Record of band gap, surface energy and ionisation energy for films that contain oxygen

Runs in VASP 6.6.1 with PBEsol gave the band gap, surface energy and ionisation energy of the 10 films that contain oxygen listed in the table.

| crystal | crystal structure | film | band gap (eV) | surface energy (J/m²) | ionisation energy (eV) |
|---|---|---|---|---|---|
| AlBiO3(11-20) | R-3 | 7.6 Å | 2.576 | 0.818 | 5.9 |
| SiO2(0001) | P3_221 | 16.4 Å | 3.773 | 2.400 | 8.4 |
| ZrSeO(100) | P4/nmm | 9.1 Å | 1.017 | 1.065 | 5.2 |
| ZrTiO4(110) | Pmc2_1 | 7.1 Å | 3.491 | 0.434 | 7.5 |
| Li4TaAlO6(010) | Amm2 | 5.2 Å | 3.152 | 0.525 | 5.1 |
| NbAlO4(010) | P2_12_12 | 9.9 Å | 2.358 | 1.252 | 6.6 |
| Ti2O3(100) | Pnma | 3.9 Å | 0.361 | 1.232 | 4.5 |
| TiO2(110) | I4_1/amd | 8.0 Å | 2.557 | 1.161 | 7.0 |
| Cs2O(001) | Pnnm | 6.3 Å | 0.201 | 0.282 | 1.7 |
| MgSnO2(010) | P2_1/m | 3.6 Å | 1.759 | 0.776 | 4.8 |

Of the crystals in the table, SiO2(0001) had the largest band gap (3.773 eV) and Cs2O(001) the smallest band gap (0.201 eV). A larger band gap tended to go with a higher ionisation energy in this table. One case ran the other way: Li4TaAlO6(010), with the larger band gap (3.152 eV against 2.358 eV for NbAlO4(010)), had an ionisation energy of 5.1 eV, lower than the 6.6 eV of NbAlO4(010).